## Overview of the Young's modulus and mean nearest-neighbour distance of crystals that contain lutetium

This table gives the Young's modulus and mean nearest-neighbour distance of 10 crystals that contain lutetium. All values were calculated with PET-OMat-S using UPET.

| crystal | Young's modulus (GPa) | mean nearest-neighbour distance (Å) |
|---|---|---|
| Lu2FeNi3B4C2 (C222) | 170.74 | 1.847 |
| Lu2WMoO8 (Immm) | 201.97 | 1.993 |
| LuMnCoO4 (R3m) | 150.44 | 1.994 |
| Lu2FeRuSi2 (P-4m2) | 146.23 | 2.551 |
| LaLuCrGa6 (F-43m) | 45.70 | 2.630 |
| Lu2AgGe2 (P4/mbm) | 132.69 | 2.718 |
| LuSbAs (C2) | 85.68 | 2.816 |
| LiLu2ZnIn2 (P-6m2) | 74.19 | 2.907 |
| LuTlTe2 (R-3m) | 46.25 | 3.164 |
| Lu2YCd3 (P-3m1) | 74.61 | 3.174 |

Of the crystals in the table, Lu2YCd3 has the largest mean nearest-neighbour distance (3.174 Å) and Lu2FeNi3B4C2 the smallest (1.847 Å). In general, the mean nearest-neighbour distance is smaller where the Young's modulus is higher, though not in every case. For Lu2YCd3 and LaLuCrGa6, the trend is reversed: Lu2YCd3 has the higher Young's modulus of the two (74.61 GPa and 45.70 GPa), but the mean nearest-neighbour distance of Lu2YCd3 (3.174 Å) is larger than that of LaLuCrGa6 (2.630 Å). LaLuCrGa6 and LuTlTe2 have nearly the same Young's modulus (45.70 GPa and 46.25 GPa), but clearly different mean nearest-neighbour distances (2.630 Å and 3.164 Å).